# Crystals of four elements: volume per atom and Young's modulus

The table below lists the calculated volume per atom and Young's modulus of 14 crystals of four elements, obtained with PBEsol in the unnamed plane-wave code.

| crystal | structure | volume per atom (Å³) | Young's modulus (GPa) |
|---|---|---|---|
| CdHg2Se2S | Cmc2_1 | 27.40 | 40 |
| GaIn4Sb3As2 | Cm | 30.66 | 61 |
| Ca6Ge2SO | C2/m | 23.74 | 62 |
| In6Sb3AsP2 | Pmm2 | 30.27 | 62 |
| AlInBSb3 | Imm2 | 26.70 | 73 |
| Li2CdGeO4 | Pmn2_1 | 11.64 | 92 |
| Li6BrClO2 | P4/mmm | 11.76 | 96 |
| Si6GeSn3C2 | P3 | 19.13 | 148 |
| Y6AlGaN8 | C2/m | 12.93 | 227 |
| Al3Ga2InN6 | Cm | 11.53 | 252 |
| TiAl2W3C2 | P-3m1 | 13.09 | 311 |
| Nb6SiC2O3 | C2 | 11.94 | 366 |
| Zr3Ti2NbN6 | C2/m | 10.83 | 424 |
| HfNb2Mo3N6 | P-62m | 10.41 | 501 |

If the rows are compared pairwise, the one with the higher Young's modulus usually has the smaller volume per atom. Compare TiAl2W3C2 with Li2CdGeO4. With 311 GPa against 92 GPa, TiAl2W3C2 has the higher Young's modulus, and still its volume per atom is larger: 13.09 Å³ against 11.64 Å³.